# Crystals that contain tellurium: minimum direct gaps

I calculated the minimum direct gaps of 11 crystals that contain tellurium with MS2. The program used was GPAW. The results are collected in the table. The crystal structures had been relaxed with PBEsol before these calculations. The mean atomic mass depends only on the chemical formula. It is therefore not a calculated property.

| crystal | structure | mean atomic mass (u) | minimum direct gap (eV) |
|---|---|---|---|
| In2Te3 | Imm2 | 122.5 | 0.50 |
| NaLiHgTe2 | P-4m2 | 97.1 | 0.71 |
| FeTe2 | Pnnm | 103.7 | 0.85 |
| Zn4Te3S | Cm | 84.5 | 0.92 |
| ZnCdTe2 | P-4m2 | 108.2 | 1.19 |
| Na2Cd3Te4 | P-43m | 99.3 | 1.27 |
| Zn10TeSe8S | Cm | 72.3 | 1.32 |
| NbCu3Te4 | P-43m | 99.2 | 1.44 |
| Sr2PdTeO6 | I4/m | 50.5 | 1.55 |
| MoTeO6 | P4mm | 39.9 | 1.75 |
| MgZnTe2 | P-4m2 | 86.2 | 1.98 |

The mean atomic mass and the minimum direct gap seem to move in opposite directions. There may be exceptions to this. The trend does not hold for ZnCdTe2 and NaLiHgTe2. ZnCdTe2 has a mean atomic mass of 108.2 u, while NaLiHgTe2 has 97.1 u. However, ZnCdTe2 has a minimum direct gap of 1.19 eV, which is larger than the 0.71 eV of NaLiHgTe2. The table spans values of the minimum direct gap from 0.50 eV to 1.98 eV. The top value is found for MgZnTe2. The bottom value is found for In2Te3.